# Computed band gap and ionisation energy for a set of films that contain titanium

This table shows the band gap and ionisation energy of 6 films that contain titanium. None of the values is measured: all were calculated in CP2K with LDA.

```
crystal       crystal structure                     film  band gap (eV)  ionisation energy (eV)
TiO2(010)                  Pbca                    4.6 Å            3.4                     8.4
TiSiO4(100)                Cmmm                    6.2 Å            3.2                     8.1
ZrTiO4(010)                  Pc                   14.8 Å            2.6                     7.6
TiSnO4(010)                Cmmm                   10.0 Å            1.6                     7.5
Ti2SeO3(101)                  –  10 Å, Se at the surface            0.9                     6.5
TiSnS4(110)                   –    8 Å, S at the surface            0.6                     6.2
```

The ranking by band gap and the ranking by ionisation energy agree completely in this table.